**Table of mean nearest-neighbour distance, electron affinity, ionisation energy and minimum direct gap for films that contain phosphorus**

PBEsol calculations in Quantum ESPRESSO 7.5 gave the mean nearest-neighbour distance, electron affinity, ionisation energy and minimum direct gap listed here for 9 films that contain phosphorus.

```
crystal           crystal structure                    film  mean nearest-neighbour distance (Å)  electron affinity (eV)  ionisation energy (eV)  minimum direct gap (eV)
AlPS4(100)                      I-4                   5.5 Å                               2.0862                    3.36                     6.1                     2.80
AlGaIn2P4(010)                   Cm                   4.0 Å                               2.3452                    3.81                     5.7                     2.02
In2AsP(11-20)                   R3m                   4.2 Å                               2.5258                    3.64                     5.2                     1.70
In5Sb3P2(100)                  Imm2                   4.4 Å                               2.5850                    3.68                     5.0                     1.40
CdSiP2(11-20)                   R3m                   3.9 Å                               2.2487                    4.35                     5.7                     1.38
Al3In2As4P(010)                Imm2                   8.2 Å                               2.4613                    4.22                     5.1                     1.31
Al7As5P2(110)                     –  14 Å, P at the surface                               2.4089                    4.69                     5.4                     1.27
Al2Ga3P4N(11-20)                R3m                   5.6 Å                               2.1924                    4.92                     5.4                     0.57
Ga2AsP(11-20)                   R3m                   5.9 Å                               2.3669                    4.97                     5.2                     0.50
```

The mean nearest-neighbour distance ranges from 2.0862 Å for AlPS4(100) to 2.5850 Å for In5Sb3P2(100). In most cases, a crystal with a higher ionisation energy has a smaller mean nearest-neighbour distance. Not all crystals follow this. AlGaIn2P4(010) has a higher ionisation energy than Al2Ga3P4N(11-20) (5.7 eV against 5.4 eV) but a larger mean nearest-neighbour distance (2.3452 Å against 2.1924 Å).